# Crystals of space group Im-3m that contain tungsten: phonon-limited resistivity at 300 K, formation energy and lattice parameter a

The 8 crystals of space group Im-3m that contain tungsten in this table are compared by phonon-limited resistivity at 300 K, formation energy and lattice parameter a. The calculations used PBEsol and were run in the unnamed code.

```
crystal,resistivity from phonons at 300 K (μΩ cm),formation energy (eV/atom),a (Å)
V3W5,4.3,-0.09,6.16
W3Mo5,5.8,-0.01,6.28
Ti3W5,15.9,0.00,6.28
TiW7,5.3,-0.07,6.30
NbW7,4.3,-0.04,6.33
TaW7,4.2,-0.05,6.33
Ta3W5,3.7,-0.10,6.39
Nb3W5,3.7,-0.06,6.39
```

Sorted by lattice parameter a, the crystals fall roughly into the reverse order by phonon-limited resistivity at 300 K. A larger lattice parameter a usually comes with a lower phonon-limited resistivity at 300 K. W3Mo5 and V3W5 run against this tendency. Although the lattice parameter a of W3Mo5 is larger, 6.28 Å as against 6.16 Å, its phonon-limited resistivity at 300 K (5.8 μΩ cm) is higher than that of V3W5 (4.3 μΩ cm).